A table of point defects in crystals that contain scandium and their density of states near the Fermi level and outward shift of the neighbours

For a first look at point defects in crystals that contain scandium, the table shows the density of states near the Fermi level and outward shift of the neighbours of 14 of them, as calculated with PBEsol in Quantum ESPRESSO.

```
crystal	crystal structure	defect	DOS within 0.4 eV of the Fermi level (states/eV per atom)	mean outward shift of neighbours (Å)
Sc3ZrN4	Pm-3m	Zr vacancy, cell of 31 atoms	0.06	0.123
Sc2InBiN4	P4/mmm	Bi vacancy, cell of 31 atoms	0.13	0.046
ScN	I4/mmm	N vacancy, +1.6% biaxial strain in the (001) plane, cell of 31 atoms	0.15	0.081
ScP	rock salt	P vacancy, cell of 31 atoms	0.25	0.068
ScAuGe	P6_3mc	Au-on-Sc antisite, cell of 36 atoms	0.26	-0.006
YSc2N3	P-3m1	Sc vacancy, cell of 23 atoms	0.36	0.146
ScRuP	P-62m	Sc-on-Ru antisite, cell of 27 atoms	0.41	0.062
ScCd3	P6_3/mmc	Cd-on-Sc antisite, cell of 24 atoms	0.54	0.001
ScV4N5	P4/mmm	N vacancy (4-fold site), cell of 29 atoms	0.57	-0.046
LiSc2Co	Heusler	Li-on-Sc antisite, cell of 32 atoms	0.68	-0.016
ScAl2	cubic Laves	Al vacancy, cell of 23 atoms	0.71	-0.106
ScRu	R-3m	Ru vacancy, +2% biaxial strain in the (111) plane, cell of 31 atoms	0.85	0.008
ScIr2	cubic Laves	Ir-on-Sc antisite, cell of 24 atoms	0.87	-0.060
YSc	WC type	Y-on-Sc antisite, −2.4% biaxial strain in the (0001) plane, cell of 36 atoms	1.68	0.040
```

Of all the crystals in the table, the Y-on-Sc antisite in YSc has the highest density of states near the Fermi level, 1.68 states/eV per atom, and the Zr vacancy in Sc3ZrN4 has the lowest, 0.06 states/eV per atom. There is a tendency here: a larger outward shift of the neighbours usually goes along with a lower density of states near the Fermi level. The trend is not followed by the Y-on-Sc antisite in YSc and the N vacancy in ScV4N5. The outward shift of the neighbours of the Y-on-Sc antisite in YSc is larger (0.040 Å, against -0.046 Å for the N vacancy in ScV4N5), while the density of states near the Fermi level of the Y-on-Sc antisite in YSc, at 1.68 states/eV per atom, is higher than the 0.57 states/eV per atom of the N vacancy in ScV4N5. Likewise, the Sc vacancy in YSc2N3 has a larger outward shift of the neighbours than the Bi vacancy in Sc2InBiN4 (0.146 Å and 0.046 Å), and still its density of states near the Fermi level (0.36 states/eV per atom) is higher than that of the Bi vacancy in Sc2InBiN4 (0.13 states/eV per atom). The 5 crystals that contain nitrogen have a mean density of states near the Fermi level of 0.25 states/eV per atom. For the others, the mean is 0.69 states/eV per atom.